In the following table, 11 point defects in crystals that contain selenium are compared by their maximum gap near the Fermi level and distance to the site's neighbours. These values come from calculations with PBE+D3(BJ) in VASP 6.6.1.

```
crystal      crystal structure                                                                defect  max. gap near the Fermi level (eV)  mean distance to neighbours (Å)
SnSeS                   P2_1/m                                                              12.5% Al                               0.594                            2.525
WMoSe2S2                  P3m1  Cl-doped, +1.5% biaxial strain in the (0001) plane, cell of 24 atoms                               0.520                            2.512
SiSe2                     Ibam                                                                25% Cl                               0.745                            2.661
Sb2Se3                    Pnma                                                              4.17% As                               0.578                            2.731
ZnSnSe2                    R3m                                                                25% Al                               0.512                            2.387
Bi2Sb2Se3S3                 Pm                                                               16.7% P                               0.795                            2.670
In2SeS                     R3m                                            As-doped, cell of 28 atoms                               0.201                            2.624
ZrHfSe2S2                 P3m1                                             N-doped, cell of 24 atoms                               0.272                            2.067
WMoSe4                   P-3m1                                                              16.7% Nb                               0.382                            2.567
HfSeS                       Cm                                                               16.7% N                               0.733                            2.045
WSe2                  P6_3/mmc                      25% Ta, +0.8% biaxial strain in the (0001) plane                               0.236                            2.572
```

- Knowing the distance to the site's neighbours of a crystal here does not say much about its maximum gap near the Fermi level.
- With 2.067 Å and 2.045 Å, N-doped ZrHfSe2S2 and HfSeS with 16.7% N are very close in distance to the site's neighbours. Their maximum gap near the Fermi level, however, is 0.272 eV for N-doped ZrHfSe2S2 and 0.733 eV for HfSeS with 16.7% N.
- Among these crystals, the distance to the site's neighbours is largest for Sb2Se3 with 4.17% As (2.731 Å) and smallest for HfSeS with 16.7% N (2.045 Å).